Calculated surface energy and work function of films that contain silver

This entry collects the surface energy and work function of 7 films that contain silver. The values are results of PBE calculations performed with GPAW 26.7.0.

| crystal | crystal structure | film | surface energy (J/m²) | work function (eV) |
|---|---|---|---|---|
| Al3CuAg(11-20) | P3m1 | 4.3 Å | 0.81 | 4.381 |
| Ag3As(0001) | P6_3/mmc | 7.2 Å | 0.60 | 4.637 |
| Zn3Ag(11-20) | P-6m2 | 4.3 Å | 0.89 | 4.057 |
| CoAgAs4(11-20) | R-3m | 8.4 Å | 0.41 | 4.616 |
| MgTiTlAg(110) | F-43m | 12.0 Å | 0.84 | 4.117 |
| Al5Ag(100) | C2/m | 7.1 Å | 0.80 | 4.030 |
| Ni5Ag2(100) | C2/m | 15.3 Å | 1.59 | 4.724 |

Of the crystals in the table, Ni5Ag2(100) has the largest work function, at 4.724 eV, and Al5Ag(100) the smallest, at 4.030 eV. Within this set of crystals, the surface energy shows no evident dependence on the work function.